Calculated volume per atom, formation energy and density for crystals that contain oxygen

The values below were calculated, not measured. They cover volume per atom, formation energy and density for 10 crystals that contain oxygen and were obtained with MACE-MPA-0+D3(BJ) in MACE 0.3.16. The mean atomic mass was not calculated but followed from the formula.

| crystal | structure | volume per atom (Å³) | formation energy (eV/atom) | mean atomic mass (u) | density (g/cm³) |
|---|---|---|---|---|---|
| Mg2N2O7 | C2/m | 9.49 | -1.09 | 17.1 | 3.000 |
| TiGeO4 | P-42_1m | 9.96 | -2.53 | 30.7 | 5.124 |
| MgAlInO4 | R3m | 11.31 | -2.63 | 32.9 | 4.826 |
| YScNb2O8 | P2 | 12.21 | -3.24 | 37.3 | 5.072 |
| YTaO4 | C2/c | 12.42 | -3.48 | 55.6 | 7.438 |
| SrZrO3 | Cmcm | 14.15 | -3.49 | 45.4 | 5.325 |
| BaSr2Zr3O9 | P-3m1 | 14.76 | -3.44 | 48.7 | 5.478 |
| Ba2ZrSnO6 | P4/mmm | 14.78 | -2.97 | 58.1 | 6.521 |
| In2Ag3BiO6 | C2/m | 16.06 | -1.10 | 71.5 | 7.396 |
| Sr4Bi2O | I4/mmm | 30.80 | -1.59 | 112.1 | 6.043 |

At the top of the range in volume per atom stood Sr4Bi2O with 30.80 Å³, and at the bottom Mg2N2O7 with 9.49 Å³. Where the volume per atom was larger, the mean atomic mass was mostly higher too. SrZrO3 and YTaO4 did not fit the tendency. SrZrO3 had the larger volume per atom, 14.15 Å³ against 12.42 Å³, and still the lower mean atomic mass, 45.4 u against 55.6 u. Crystals that contain strontium, 3 in all, averaged 19.90 Å³ in volume per atom, against 12.32 Å³ for the remaining ones.